# Maximum gap near the Fermi level and substitution energy across a set of point defects in crystals that contain oxygen

For 14 point defects in crystals that contain oxygen, the table gives the maximum gap near the Fermi level and substitution energy obtained from PBE calculations in VASP.

\begin{tabular}{lrrrr}
\hline
crystal & crystal structure & defect & max. gap near the Fermi level (eV) & substitution energy (eV) \\
\hline
WTeO6 & R-3 & Nb-doped, +1\% biaxial strain in the (0001) plane, cell of 32 atoms & 1.56 & -0.04 \\
MgGe2O5 & Pc & N-doped, cell of 32 atoms & 0.85 & 4.51 \\
MgAl2O4 & spinel & Sb-doped, cell of 28 atoms & 2.13 & 8.15 \\
Zr2HfTiO8 & Pm & Cu-doped, cell of 48 atoms & 2.08 & 9.07 \\
Zn2CdO3 & P3m1 & La-doped, cell of 24 atoms & 0.40 & -4.47 \\
Mg4SiSnO8 & F-43m & Al-doped, cell of 28 atoms & 2.59 & 1.03 \\
Ta2O5 & Cmmm & Nb-doped, cell of 28 atoms & 2.04 & 0.57 \\
Y2O3 & P-3m1 & Al-doped, cell of 45 atoms & 4.20 & 1.81 \\
SrTiO3 & cubic perovskite & La-doped, cell of 40 atoms & 2.02 & -1.12 \\
ZnSb2O4 & P4\_2/mbc & B-doped, cell of 28 atoms & 2.05 & 0.15 \\
In2O3 & Ia-3 & Sn-doped, cell of 40 atoms & 0.78 & -0.04 \\
HfSnO4 & Cmmm & W-doped, +1.6\% biaxial strain in the (100) plane, cell of 24 atoms & 1.61 & 0.02 \\
Li2Al3AgO6 & C2/m & Zn-doped, cell of 36 atoms & 2.32 & 4.94 \\
Zr2TiSiO8 & I-4m2 & Bi-doped, cell of 48 atoms & 2.54 & 8.16 \\
\hline
\end{tabular}

Taken over the whole table, a higher substitution energy is mostly found together with a larger maximum gap near the Fermi level. The tendency does not hold for Al-doped Y2O3 and Cu-doped Zr2HfTiO8. Of the two, Al-doped Y2O3 has the larger maximum gap near the Fermi level (4.20 eV against 2.08 eV), while its substitution energy is lower: 1.81 eV against 9.07 eV. Of the entries, 3 contain titanium, and their mean substitution energy is 5.37 eV, compared with 1.51 eV for the remaining crystals. Although the maximum gap near the Fermi level of Al-doped Mg4SiSnO8 (2.59 eV) is close to that of Bi-doped Zr2TiSiO8 (2.54 eV), the substitution energies are clearly apart, 1.03 eV and 8.16 eV. The defects are neutral, and their energies are for atoms exchanged with the pure elements.